**Table of formation energy, minimum direct gap, density and mean nearest-neighbour distance for crystals that contain lanthanum**

This table collects the formation energy, minimum direct gap, density and mean nearest-neighbour distance of 13 crystals that contain lanthanum. The values come from PBE calculations carried out in VASP.

```
crystal             formation energy (eV/atom)  minimum direct gap (eV)  density (g/cm³)  mean nearest-neighbour distance (Å)
LaLuAl2O6 (R32)                         -3.289                    4.961             7.23                               1.9915
LaBe2N2Cl (P-6m2)                       -0.785                    1.499             4.72                               2.0629
CaLa4CdSe8 (I-4)                        -1.785                    1.286             5.97                               2.9461
La2ZnNiO6 (R-3)                         -2.268                    1.001             6.95                               2.0276
SrLaScO4 (I4mm)                         -3.267                    3.364             5.34                               2.1619
KLaZrTiO6 (P2/m)                        -3.100                    2.448             5.16                               2.1354
LaNb2AlO8 (C2)                          -2.855                    2.563             5.57                               1.9220
LaBi2BrO4 (P4/mmm)                      -1.991                    1.711             7.63                               2.4659
LaScF6 (P2/m)                           -3.889                    4.838             4.06                               2.2147
LaAs (P6_3/mmc)                         -1.345                    0.401             4.91                               3.0099
La2MoO6 (I-42m)                         -2.933                    3.647             5.16                               2.0707
LaAsSe3 (P2_1/m)                        -1.040                    0.635             5.73                               2.5473
La2YGaO6 (R-3)                          -3.046                    4.330             6.36                               2.1234
```

No crystal in the table exceeds the density of LaBi2BrO4, which is 7.63 g/cm³. None falls below that of LaScF6, which is 4.06 g/cm³. Knowing the mean nearest-neighbour distance of a crystal in this table says little about its density. Averaged over the 8 crystals that contain oxygen, the density is 6.17 g/cm³. The remaining crystals average 5.08 g/cm³.